For 14 crystals that contain barium, we calculated the effective hole mass and minimum direct gap with GLLB-SC in GPAW, and the results are gathered in the table below. The crystal structures were not relaxed with the same method. That step had already been done with PBEsol.

<table>
<tr><th>crystal</th><th>structure</th><th>hole mass (mₑ)</th><th>minimum direct gap (eV)</th></tr>
<tr><td>BaCl2</td><td>fluorite</td><td>1.33</td><td>9.71</td></tr>
<tr><td>Ba3Te2Se</td><td>P-6m2</td><td>0.53</td><td>3.80</td></tr>
<tr><td>BaLiGaP2</td><td>I-4m2</td><td>0.33</td><td>1.52</td></tr>
<tr><td>BaS</td><td>rock salt</td><td>0.66</td><td>4.48</td></tr>
<tr><td>Ba3SeS2</td><td>P-6m2</td><td>1.07</td><td>4.41</td></tr>
<tr><td>BaCO3</td><td>Pnma</td><td>4.20</td><td>8.07</td></tr>
<tr><td>BaBrF</td><td>P4/nmm</td><td>1.24</td><td>8.31</td></tr>
<tr><td>BaMg2As2</td><td>P-3m1</td><td>0.33</td><td>2.91</td></tr>
<tr><td>BaCa2Sb2</td><td>P-3m1</td><td>0.57</td><td>2.77</td></tr>
<tr><td>BaTi2PbO6</td><td>Fm-3m</td><td>1.00</td><td>3.62</td></tr>
<tr><td>Ba2ZnWO6</td><td>Fm-3m</td><td>0.90</td><td>5.23</td></tr>
<tr><td>BaCuSF</td><td>P4/nmm</td><td>1.00</td><td>3.14</td></tr>
<tr><td>BaMg2Bi2</td><td>P-3m1</td><td>0.17</td><td>1.57</td></tr>
<tr><td>BaBeTe2</td><td>R-3m</td><td>0.26</td><td>2.04</td></tr>
</table>

There is a general tendency for the minimum direct gap to be larger in crystals whose effective hole mass is larger. Not every pair follows this. Although BaTi2PbO6 has a larger effective hole mass than BaS (1.00 mₑ against 0.66 mₑ), its minimum direct gap is smaller (3.62 eV against 4.48 eV).